### Calculated effective electron mass and band gap for crystals of four elements

Here are effective electron mass and band gap for 13 crystals of four elements. None of these are measured. They were calculated with LAK in VASP. Geometry: relaxed with LDA before the calculations shown here.

| crystal | structure | electron mass (mₑ) | band gap (eV) |
|---|---|---|---|
| TaAlSi2O8 | I-4m2 | 1.4 | 4.77 |
| ScTaSi2O8 | I-4m2 | 1.9 | 4.51 |
| LuTaSi2O8 | I-4m2 | 2.0 | 4.25 |
| YTaSi2O8 | I-4m2 | 2.1 | 4.24 |
| Ba2ZrHfO6 | P4/mmm | 0.5 | 4.18 |
| BaSrZr2O6 | Pmm2 | 0.6 | 4.06 |
| NaLaSn2O6 | Pmm2 | 0.3 | 3.02 |
| LiLaSn2O6 | Pmm2 | 0.3 | 2.87 |
| Ba2ZrPbO6 | P4/mmm | 0.3 | 2.48 |
| Li2NbBiO6 | R3 | 0.7 | 2.14 |
| Li4Zn4AsP3 | P-43m | 0.3 | 1.65 |
| Li2Bi2Se3S | Imm2 | 0.1 | 0.86 |
| Al3Ga3Sb5P | P3m1 | 0.2 | 0.64 |

YTaSi2O8 has the largest effective electron mass, at 2.1 mₑ. Li2Bi2Se3S has the smallest, at 0.1 mₑ. There is a tendency here. A larger effective electron mass mostly means a larger band gap. Compare YTaSi2O8 with TaAlSi2O8. YTaSi2O8 has the larger effective electron mass: 2.1 mₑ against 1.4 mₑ. Its band gap is smaller, though: 4.24 eV against 4.77 eV.